Below are calculated minimum direct gaps for 16 crystals of space group P2_1/c. The values come from PBE calculations run in Quantum ESPRESSO. Mean atomic masses are taken from the chemical formula, not calculated.

```
crystal     minimum direct gap (eV)  mean atomic mass (u)
Rb2SrCaBr6                      4.5                    78
Rb2BaSrBr6                      4.4                    88
LiYO2                           4.2                    32
SnPO3                           3.9                    40
ZrHfO4                          3.7                    56
K3GaS3                          2.8                    40
TiSe2O6                         2.6                    34
CaBeS4                          2.1                    30
K3GaTe3                         1.7                    81
CsBSe3                          1.7                    76
TiSiO4                          1.5                    23
SrBeS4                          1.2                    37
CuP2                            0.9                    42
BaBeS4                          0.8                    46
KSb                             0.7                    80
Hg3Cl2O2                        0.4                   101
```

Minimum direct gap and mean atomic mass show no consistent trend with respect to each other here. Rb2SrCaBr6 marks the upper end of the minimum direct gap range with 4.5 eV, and Hg3Cl2O2 the lower end with 0.4 eV.